Calculations with PBE, run in the unnamed code, provide the static permittivity and maximum zone-centre phonon frequency without LO shift of the 8 crystals of space group P6_3/mmc in the table below.

<table>
<tr><th>crystal</th><th>static relative permittivity</th><th>max. phonon at Γ, no LO shift (cm⁻¹)</th></tr>
<tr><td>AlN</td><td>28.71</td><td>675</td></tr>
<tr><td>YAlO3</td><td>16.51</td><td>829</td></tr>
<tr><td>CuScO2</td><td>14.34</td><td>711</td></tr>
<tr><td>ScAgO2</td><td>14.03</td><td>641</td></tr>
<tr><td>LaAgO2</td><td>12.52</td><td>594</td></tr>
<tr><td>YCuO2</td><td>11.47</td><td>701</td></tr>
<tr><td>YAgO2</td><td>11.09</td><td>621</td></tr>
<tr><td>GaCuO2</td><td>10.77</td><td>717</td></tr>
</table>

Of all entries, YAlO3 has the highest maximum zone-centre phonon frequency without LO shift, at 829 cm⁻¹, and LaAgO2 the lowest maximum zone-centre phonon frequency without LO shift, at 594 cm⁻¹. In this table, the static permittivity and the maximum zone-centre phonon frequency without LO shift show no clear relation.

The series ScAgO2 641 cm⁻¹, YAgO2 621 cm⁻¹, LaAgO2 594 cm⁻¹ replaces one element by heavier members of its group, and the maximum zone-centre phonon frequency without LO shift falls at every step. Crystals that contain silver, 3 in this table, reach a mean maximum zone-centre phonon frequency without LO shift of 619 cm⁻¹, while the others average 727 cm⁻¹.